For 13 crystals that contain phosphorus, the elastic constant C13, elastic constant C11, shear modulus and elastic constant C12 were calculated with PET-OMat-S+D3(BJ) in UPET and collected in the table below.

| crystal | structure | C13 (GPa) | C11 (GPa) | shear modulus (GPa) | C12 (GPa) |
|---|---|---|---|---|---|
| BP | R-3m | 36.9 | 389.7 | 155.55 | 66.60 |
| Ti2AlNi2P | R3m | 88.7 | 260.0 | 85.81 | 95.97 |
| AlGa4P5 | R3m | 39.9 | 159.5 | 50.11 | 50.65 |
| Al4GaP5 | R3m | 44.6 | 160.5 | 48.27 | 55.21 |
| AlP | R-3m | 38.0 | 139.7 | 42.14 | 52.52 |
| Al3In2AsP4 | R3m | 42.5 | 130.1 | 36.84 | 50.02 |
| MgSiP2 | I-42d | 66.6 | 127.8 | 32.50 | 57.95 |
| Al4Ga2Sb4AsP | P3m1 | 30.1 | 106.1 | 31.37 | 38.31 |
| Mg2PI | R-3m | 19.8 | 116.0 | 29.67 | 28.53 |
| In4AsP2N | R3m | 41.5 | 106.4 | 28.23 | 44.45 |
| Zn2PBr | R3m | 10.4 | 95.3 | 13.99 | 43.87 |
| InPS4 | I-4 | 23.1 | 36.3 | 11.98 | 7.51 |
| Cs4CdAsP | R3m | 6.7 | 22.1 | 6.45 | 9.13 |

A higher elastic constant C12 tended to go with a higher elastic constant C11 in this table. Not every pair followed it. MgSiP2 had a higher elastic constant C12 than AlGa4P5 (57.95 GPa against 50.65 GPa), but an elastic constant C11 of 127.8 GPa, which was lower than the 159.5 GPa of AlGa4P5. At the two ends of the range of elastic constant C12 stood Ti2AlNi2P with 95.97 GPa and InPS4 with 7.51 GPa. The 6 crystals that contain aluminium had a mean elastic constant C12 of 57.11 GPa, the others one of 36.86 GPa.